**Comparison of Debye temperature and minimum optical phonon frequency across crystals of space group P4_2/mnm**

Calculations with MACE-MPA-0 in MACE gave the Debye temperature and minimum optical phonon frequency of the 11 crystals of space group P4_2/mnm shown below. Mean atomic masses are taken from the formulas, not from the calculations.

```
crystal    elastic Debye temperature (K)  mean atomic mass (u)  min. optical phonon at Γ (cm⁻¹)
GeO2                               721.4                    35                            159.7
Al2TeO6                            731.9                    31                            139.0
SnO2                               509.6                    50                            112.3
Ni2TeO6                            501.9                    38                            106.5
NbO2                               521.0                    42                             98.7
Ti2Sn3O10                          574.0                    41                             74.3
CaBi2O6                            340.5                    62                             62.1
CdBi2O6                            323.9                    70                             59.5
MgCu4P2                            332.9                    49                             53.8
Ta2ZnO6                            467.1                    58                             41.2
CaTa2O6                            477.2                    55                             40.1
```

Crystals with a higher minimum optical phonon frequency tend to have a higher Debye temperature as well. An exception is CdBi2O6. With a higher minimum optical phonon frequency than CaTa2O6 (59.5 cm⁻¹ and 40.1 cm⁻¹), it has the lower Debye temperature (323.9 K and 477.2 K). The minimum optical phonon frequency ranges from 40.1 cm⁻¹ for CaTa2O6 to 159.7 cm⁻¹ for GeO2.